For 9 films with (100) faces that contain sulfur, the work function, surface energy, density of states near the Fermi level and band gap were calculated with PBE using GPAW 26.7.0, and the results are given below.

```
crystal       crystal structure    film  work function (eV)  surface energy (J/m²)  DOS within 0.2 eV of the Fermi level (states/eV per atom)  band gap (eV)
CoMo2S4(100)               C2/m   5.6 Å                3.88                    2.4                                                       0.97            0.0
CeAsS(100)               P4/nmm   5.9 Å                3.87                    1.0                                                       1.45            0.0
CoSbS(100)               Pmn2_1   9.1 Å                4.78                    1.0                                                       0.71            0.0
Pd4S(100)               P-42_1c  10.4 Å                4.78                    1.2                                                       0.87            0.0
CuS2(100)                  Pnnm  11.8 Å                5.22                    0.4                                                       0.46            0.0
CuSeS(100)               Pca2_1   9.0 Å                5.12                    0.2                                                       0.68            0.0
Mn2HgS3(100)               Imm2   6.1 Å                4.72                    0.4                                                       0.17            0.0
MoSO(100)                  Cmmm   6.9 Å                4.93                    0.3                                                       0.58            0.0
Ti4CS(100)                I-4m2   6.7 Å                3.50                    1.1                                                       0.83            0.0
```

Crystals with a higher density of states near the Fermi level mostly had a higher surface energy as well. Against this tendency, the surface energy of CuSeS(100) (0.2 J/m²) was lower than that of Mn2HgS3(100) (0.4 J/m²), even though its density of states near the Fermi level was higher (0.68 states/eV per atom against 0.17 states/eV per atom).